## Crystals of two elements: width of the top valence band, shortest interatomic distance, c/a ratio and band gap

Here we look at 8 crystals of two elements. For each one, the table gives the width of the top valence band, shortest interatomic distance, c/a ratio and band gap, calculated with r2SCAN+rVV10 using the unnamed code.

```json
[
  {"crystal": "Sb2Te3", "structure": "tetradymite", "top valence band width (eV)": 1.49, "shortest distance (Å)": 3.00, "c/a": 7.217, "band gap (eV)": 0.3},
  {"crystal": "Bi2Se3", "structure": "tetradymite", "top valence band width (eV)": 1.22, "shortest distance (Å)": 2.85, "c/a": 7.061, "band gap (eV)": 0.6},
  {"crystal": "InSe", "structure": "P6_3/mmc", "top valence band width (eV)": 1.76, "shortest distance (Å)": 2.64, "c/a": 4.215, "band gap (eV)": 0.8},
  {"crystal": "MoS2", "structure": "2H-MoS2 type", "top valence band width (eV)": 1.68, "shortest distance (Å)": 2.40, "c/a": 3.919, "band gap (eV)": 1.0},
  {"crystal": "GaSe", "structure": "P6_3/mmc", "top valence band width (eV)": 2.33, "shortest distance (Å)": 2.43, "c/a": 4.294, "band gap (eV)": 1.5},
  {"crystal": "CoCl2", "structure": "R-3m", "top valence band width (eV)": 0.83, "shortest distance (Å)": 2.43, "c/a": 4.867, "band gap (eV)": 1.5},
  {"crystal": "CeO2", "structure": "CdI2 type", "top valence band width (eV)": 0.57, "shortest distance (Å)": 2.26, "c/a": 1.227, "band gap (eV)": 2.5},
  {"crystal": "HfO2", "structure": "CdI2 type", "top valence band width (eV)": 1.05, "shortest distance (Å)": 2.10, "c/a": 1.412, "band gap (eV)": 4.9}
]
```

- As a rule, crystals with a larger shortest interatomic distance have a smaller band gap, though the rule does not hold in every case.
- GaSe does not follow this pattern. Its shortest interatomic distance of 2.43 Å is larger than the 2.40 Å of MoS2, yet its band gap, 1.5 eV, is larger than that of MoS2 (1.0 eV).
- Among these crystals, the band gap is largest for HfO2, where it reaches 4.9 eV. It is smallest for Sb2Te3, at 0.3 eV.